This page collects calculated net spin moment per atom and density of states near the Fermi level for 11 crystals that contain nickel. The calculations were carried out in GPAW at the LDA level. All structures had been relaxed beforehand, with PBE.

| crystal | structure | net moment per atom (μB) | DOS within 0.2 eV of the Fermi level (states/eV per atom) |
|---|---|---|---|
| NiPt | I4_1/amd | 0.49 | 1.63 |
| NiPt | R-3m | 0.47 | 1.65 |
| FeNi3 | Cu3Au type | 1.17 | 0.80 |
| FeCo2Ni | P3m1 | 1.55 | 0.97 |
| Mn5NiGeSn | Amm2 | 1.04 | 0.96 |
| FeCo2NiB4 | Pm | 0.00 | 0.34 |
| NiCu3Pt2 | P-3m1 | 0.13 | 0.87 |
| FeCoNi | I4mm | 1.60 | 1.22 |
| HfCoNiSi2 | I-4m2 | 0.00 | 0.79 |
| CoNiSi2 | Pmm2 | 0.00 | 0.49 |
| CdNiAg3Se4 | P-43m | 0.04 | 0.80 |

Among the listed crystals, the density of states near the Fermi level is highest for NiPt (R-3m), at 1.65 states/eV per atom, and lowest for FeCo2NiB4, at 0.34 states/eV per atom. Crystals with a larger net spin moment per atom tend to have a higher density of states near the Fermi level as well. FeNi3 and NiPt (R-3m) go against this. Although the net spin moment per atom of FeNi3 (1.17 μB) is larger than that of NiPt (R-3m) (0.47 μB), a lower density of states near the Fermi level is obtained for FeNi3: 0.80 states/eV per atom against 1.65 states/eV per atom. Among the listed crystals, 3 contain platinum. Their mean density of states near the Fermi level is 1.38 states/eV per atom, against 0.80 states/eV per atom for the others.